# Crystals that contain tin: calculated Poisson's ratio, band gap and volume per atom

The table lists the Poisson's ratio, band gap and volume per atom of 6 crystals that contain tin, calculated with r2SCAN+SOC in the unnamed plane-wave code. The mean atomic mass requires no calculation beyond the formula itself.

```
crystal   structure  Poisson's ratio  mean atomic mass (u)  band gap (eV)  volume per atom (Å³)
Li7Sn2         Cmmm           0.1528                  31.8          0.000                  17.7
Si4Sn          C2/m           0.2220                  46.2          0.446                  22.7
Cs2SnCl6      Fm-3m           0.2658                  66.4          3.176                  32.0
SnS       rock salt           0.2613                  75.4          0.158                  24.4
Cs2SnBr6      Fm-3m           0.2626                  96.0          1.726                  36.8
SnSe      rock salt           0.2506                  98.8          0.193                  27.2
```

As a tendency, the Poisson's ratio grows with the volume per atom across these crystals. The tendency does not hold for Cs2SnBr6 and Cs2SnCl6. With 36.8 Å³ against 32.0 Å³, Cs2SnBr6 leads in volume per atom, while its Poisson's ratio of 0.2626 is lower than the 0.2658 of Cs2SnCl6. The highest Poisson's ratio in the table belongs to Cs2SnCl6 (0.2658), the lowest to Li7Sn2 (0.1528).